Calculations with CHGNet 0.3.0 in the chgnet package provided the bulk modulus and longitudinal speed of sound of the 13 crystals that contain oxygen listed here. Unlike the other columns, the mean atomic mass requires no calculation beyond the formula.

```
crystal	structure	bulk modulus (GPa)	longitudinal speed of sound (km/s)	mean atomic mass (u)
K4HfCO6	Imm2	34.9	3.883	37
Ba2SnO4	I4/mmm	90.5	4.758	65
MgZnCd2O4	R3m	95.1	4.886	47
Mn2InBiO6	R3	96.2	4.449	53
ZnCoO2	Cm	97.5	4.974	39
BaCoCO2	P4/mmm	123.9	5.732	48
In2MoO6	P4_2/mnm	130.7	5.545	47
Ba2TaRuO6	Fm-3m	141.7	5.040	65
BaZrO3	cubic perovskite	149.2	6.362	55
TaSbO4	Cmmm	160.0	5.467	61
Al2CuO4	spinel	186.5	7.605	26
La2AlRuO6	P4/mmm	189.7	5.886	50
HfTi2VO8	Pmmm	220.5	7.510	38
```

Crystals with a higher longitudinal speed of sound mostly have a higher bulk modulus as well. The tendency fails for BaCoCO2 and Ba2TaRuO6. Although BaCoCO2 has the higher longitudinal speed of sound, 5.732 km/s against 5.040 km/s, its bulk modulus of 123.9 GPa is lower than the 141.7 GPa of Ba2TaRuO6. In this set, K4HfCO6 has the lowest longitudinal speed of sound, 3.883 km/s, and Al2CuO4 the highest, 7.605 km/s.